On the density, mean nearest-neighbour distance, maximum zone-centre phonon frequency without LO shift and Fermi velocity of crystals of two elements

The following table holds the density, mean nearest-neighbour distance, maximum zone-centre phonon frequency without LO shift and Fermi velocity of 14 crystals of two elements. Each value was obtained from an optB88-vdW calculation in SIESTA.

```
crystal           density (g/cm³)  mean nearest-neighbour distance (Å)  max. phonon at Γ, no LO shift (cm⁻¹)  mean Fermi velocity (×10⁵ m/s)
CsO2 (I4/mmm)                4.04                                1.894                                1111.3                           0.957
TaB2 (P6/mmm)               12.05                                2.011                                 796.0                           8.554
Al3Mo (I4/mmm)               4.76                                2.706                                 359.2                           2.875
NbP (WC type)                6.31                                2.560                                 356.3                           2.878
AlRu (CsCl type)             7.71                                2.616                                 300.7                           5.326
AlCu (CsCl type)             5.54                                2.603                                 245.1                           9.466
NaAs (P4/mmm)                3.91                                3.041                                 223.4                          10.306
CrTe2 (P-3m1)                6.33                                2.731                                 218.4                           5.067
LaCu2 (P6/mmm)               7.09                                2.712                                 191.3                           5.396
NaSb (P4/mmm)                4.53                                3.323                                 178.8                          11.098
NaPb (P4/mmm)                6.66                                3.433                                 167.2                          10.081
ZrZn (CsCl type)             7.10                                2.876                                 164.1                           3.257
CdCu (CsCl type)             9.02                                2.761                                 163.4                          14.180
SnPb (I-4m2)                 8.56                                3.199                                  95.4                          11.532
```

- The maximum zone-centre phonon frequency without LO shift ranges from 95.4 cm⁻¹ for SnPb to 1111.3 cm⁻¹ for CsO2.
- The maximum zone-centre phonon frequency without LO shift mostly falls as the mean nearest-neighbour distance rises.
- Compare NaSb with CdCu. The mean nearest-neighbour distance is 3.323 Å for NaSb and 2.761 Å for CdCu. The maximum zone-centre phonon frequency without LO shift, however, is 178.8 cm⁻¹ for NaSb and 163.4 cm⁻¹ for CdCu, so it is higher for NaSb.
- The comparison of Al3Mo and AlCu likewise runs against the tendency. Al3Mo has a mean nearest-neighbour distance of 2.706 Å, which is larger than the 2.603 Å of AlCu. Its maximum zone-centre phonon frequency without LO shift of 359.2 cm⁻¹ is nevertheless higher than the 245.1 cm⁻¹ of AlCu.